We calculated the outward shift of the neighbours, maximum shift of a host atom and defect formation energy of 8 nickel vacancies with PET-OMat-S, using UPET. The results are given in the table.

```
crystal,crystal structure,defect,mean outward shift of neighbours (Å),max. shift of a host atom (Å),defect formation energy (eV)
CoNiSi4,R-3m,"Ni vacancy, cell of 23 atoms",-0.08,0.103,2.733
V13Ni3,P4/mmm,"Ni vacancy (site 1 of 3), cell of 31 atoms",-0.12,0.123,2.586
CoNi3Si8,I4/mmm,"Ni vacancy (site 1 of 2), cell of 23 atoms",-0.12,0.135,2.547
AlCoNi,P3m1,"Ni vacancy, cell of 26 atoms",-0.02,0.061,1.737
BaNi2P4,I4/mmm,"Ni vacancy, cell of 27 atoms",0.05,0.087,1.601
CoNiCu,I4mm,"Ni vacancy, cell of 26 atoms",-0.03,0.058,1.599
NiCu,R-3m,"Ni vacancy, cell of 31 atoms",-0.02,0.041,1.556
Ni7Ag,Fm-3m,"Ni vacancy (next to 2 Ag and 10 Ni), cell of 31 atoms",-0.01,0.155,1.239
```

The maximum shift of a host atom is largest for the Ni vacancy in Ni7Ag and smallest for the Ni vacancy in NiCu. The outward shift of the neighbours shows no clear trend with the maximum shift of a host atom.

Each defect is neutral, and its energy is for atoms exchanged with the pure elements.